VASP 6.6.1 was used with PBE to calculate the mean nearest-neighbour distance, density and net spin moment per atom of 11 crystals of space group I4/m. The table gives the results. Calculated with PBE, volumes usually exceed measured ones slightly. Densities fall slightly below measurement. Calculations of this kind do not show whether all these crystals can be made. Some exist only on paper.

| crystal | mean nearest-neighbour distance (Å) | density (g/cm³) | net moment per atom (μB) |
|---|---|---|---|
| MoO2 | 2.0088 | 4.87 | 0.7 |
| Ca2TaFeO6 | 2.0840 | 5.66 | 0.5 |
| VO2 | 1.8540 | 3.77 | 0.3 |
| RuSnPb2O6 | 2.1427 | 9.05 | 0.2 |
| Sr2RuSnO6 | 2.1325 | 6.18 | 0.2 |
| ZrRuPb2O6 | 2.1458 | 8.65 | 0.2 |
| Sr2CoReO6 | 2.0812 | 6.83 | 0.2 |
| Sr2HfRuO6 | 2.1376 | 6.96 | 0.2 |
| TiRuPb2O6 | 2.1258 | 8.73 | 0.2 |
| Sr2CuTeO6 | 2.1019 | 5.86 | 0.1 |
| CrNi4 | 2.4667 | 8.76 | 0.0 |

- In most pairs of crystals, the one with the larger mean nearest-neighbour distance also has the higher density.
- Sr2HfRuO6 is an exception. Its mean nearest-neighbour distance is larger than that of TiRuPb2O6, 2.1376 Å against 2.1258 Å. Yet its density is lower, 6.96 g/cm³ against 8.73 g/cm³.
- Another counterexample is Sr2CuTeO6 compared with Sr2CoReO6. Sr2CuTeO6 has the larger mean nearest-neighbour distance (2.1019 Å vs. 2.0812 Å). Its density is lower (5.86 g/cm³ vs. 6.83 g/cm³).